### Table of maximum zone-centre phonon frequency without LO shift and elastic constant C33 for crystals that contain tin

We calculated the maximum zone-centre phonon frequency without LO shift and elastic constant C33 of 12 crystals that contain tin. The method was MACE-MPA-0, and the program was MACE 0.3.16.

| crystal | structure | max. phonon at Γ, no LO shift (cm⁻¹) | C33 (GPa) |
|---|---|---|---|
| Cu3AuSn4 | P-3m1 | 198.84 | 122.50 |
| Sr3Nb2SnO9 | P4/mmm | 621.38 | 287.51 |
| Li2SnPb | P4/mmm | 270.90 | 36.39 |
| WSn2 | P6_422 | 154.24 | 229.20 |
| Zr10AlSnPb6 | P-31m | 303.41 | 172.11 |
| Ge3Sn5C4 | P3m1 | 923.71 | 83.13 |
| Fe3Mo3Sn2 | P-6m2 | 218.28 | 213.28 |
| HfSn3Se8 | I-42m | 184.56 | 53.97 |
| Cu4SiGeSn2O12 | R3 | 648.11 | 262.96 |
| SnC | wurtzite | 488.27 | 219.58 |
| CuAu3Sn4 | P-3m1 | 184.47 | 114.81 |
| Hf2CoAuSn2 | R3m | 227.45 | 198.79 |

The maximum zone-centre phonon frequency without LO shift ranges from 154.24 cm⁻¹ for WSn2 to 923.71 cm⁻¹ for Ge3Sn5C4. For these crystals, the elastic constant C33 and the maximum zone-centre phonon frequency without LO shift do not seem to be related. The mean maximum zone-centre phonon frequency without LO shift is 203.59 cm⁻¹ for the 3 crystals that contain gold, and 423.65 cm⁻¹ for the rest.